We calculated the distance to the site's neighbours, change in volume per atom and substitution energy of 8 silicon-doped crystals that contain arsenic with PET-MAD-S 1.6 in UPET, and the table collects the results.

```
crystal    crystal structure                                                                defect  mean distance to neighbours (Å)  change in volume (%)  substitution energy (eV)
GaBAsP                   R3m  Si-doped, −1.2% biaxial strain in the (0001) plane, cell of 28 atoms                             2.26                −0.397                      0.18
Cu3AsSe4               I-42m                                            Si-doped, cell of 32 atoms                             2.31                −1.155                     −1.42
Ga3SbAsP                P3m1                                            Si-doped, cell of 24 atoms                             2.37                −2.589                      0.40
AlGaSbAs                 R3m                                            Si-doped, cell of 28 atoms                             2.40                −1.994                      0.66
AlIn2As3               I-4m2                                            Si-doped, cell of 30 atoms                             2.42                −0.281                      1.28
In4AsP3                P-43m                                            Si-doped, cell of 32 atoms                             2.55                 0.451                      1.60
SrAg4SbAs                R3m                                            Si-doped, cell of 28 atoms                             2.63                −0.368                      0.97
SnAs               rock salt                                            Si-doped, cell of 32 atoms                             2.83                −0.455                      0.97
```

Crystals with a larger change in volume per atom mostly have a higher substitution energy as well. The tendency does not hold for Si-doped GaBAsP and Si-doped AlGaSbAs. Although Si-doped GaBAsP has the larger change in volume per atom, −0.397 % compared with −1.994 %, its substitution energy of 0.18 eV is lower than the 0.66 eV of Si-doped AlGaSbAs. Si-doped Cu3AsSe4 and Si-doped Ga3SbAsP also do not follow the rule. Judged by change in volume per atom, Si-doped Cu3AsSe4 ranks above Si-doped Ga3SbAsP (−1.155 % against −2.589 %), whereas its substitution energy is lower than that of Si-doped Ga3SbAsP, at −1.42 eV compared with 0.40 eV. Of the crystals listed, 3 contain gallium. Their mean change in volume per atom is −1.660 %, compared with −0.362 % for the others. Among these crystals, Si-doped Ga3SbAsP has the smallest change in volume per atom, −2.589 %, while that of Si-doped In4AsP3 is largest, 0.451 %.